### Table of minimum direct gaps for crystals that contain phosphorus

None of the numbers below were measured. The minimum direct gaps of these 15 crystals that contain phosphorus were calculated with PBE+D3(BJ) in VASP 6.6.1. Before these calculations, the structures had been relaxed with PBEsol. One property here is not a result of the calculations at all: the mean atomic mass follows from the formula alone.

| crystal | structure | minimum direct gap (eV) | mean atomic mass (u) |
|---|---|---|---|
| BaSrPI | R3m | 1.4 | 95.71 |
| Cd2PI | R3m | 0.2 | 95.67 |
| InAgPBr | I2_12_12_1 | 0.5 | 83.39 |
| InP | zinc blende | 0.7 | 72.90 |
| AlGa4As4P | I-4m2 | 1.0 | 63.65 |
| Ga5As3P2 | R3m | 0.9 | 63.53 |
| Ga4AsP3 | Cm | 1.4 | 55.84 |
| Al2SbP | P3m1 | 0.3 | 51.67 |
| GaP | wurtzite | 1.4 | 50.35 |
| Al2InP3 | P3m1 | 1.9 | 43.62 |
| NaZnP | P4/nmm | 0.9 | 39.78 |
| K2Be2AsP | P-6m2 | 1.1 | 33.69 |
| Na3PS4 | I-43m | 2.2 | 28.52 |
| Na3AlP2 | Ibam | 1.6 | 26.32 |
| BP | zinc blende | 3.4 | 20.89 |

Of all the crystals here, BP has the largest minimum direct gap (3.4 eV) and Cd2PI the smallest (0.2 eV). Crystals with a higher mean atomic mass tend to have a smaller minimum direct gap, though not in every case. BaSrPI and Al2SbP go against this trend. BaSrPI has the higher mean atomic mass (95.71 u against 51.67 u), yet its minimum direct gap is larger, at 1.4 eV against 0.3 eV.